Maximum atomic spin moment and degree of spin polarisation near the Fermi level in a set of crystals that contain vanadium

We consider 7 crystals that contain vanadium. Their maximum atomic spin moment and degree of spin polarisation near the Fermi level were calculated with GPAW at the MS2 level and are listed below. Before the present calculations, all structures were relaxed with PBE+D3(BJ).

| crystal | structure | max. spin moment of an atom (μB) | degree of spin polarisation (%) |
|---|---|---|---|
| NbVS4 | P-6m2 | 0.902 | 6.31 |
| TaVTe4 | P2/m | 1.548 | 9.08 |
| VAsCl | P3m1 | 0.961 | 25.72 |
| VMoS4 | P-6m2 | 0.852 | 51.56 |
| VSn2Se4S2 | C2/m | 1.423 | 56.78 |
| VTe2 | CdI2 type | 1.327 | 57.16 |
| VAsBr | P3m1 | 1.041 | 64.24 |

The degree of spin polarisation near the Fermi level ranges from 6.31 % for NbVS4 to 64.24 % for VAsBr. Knowing the maximum atomic spin moment of a crystal in this table does not allow a reliable estimate of its degree of spin polarisation near the Fermi level.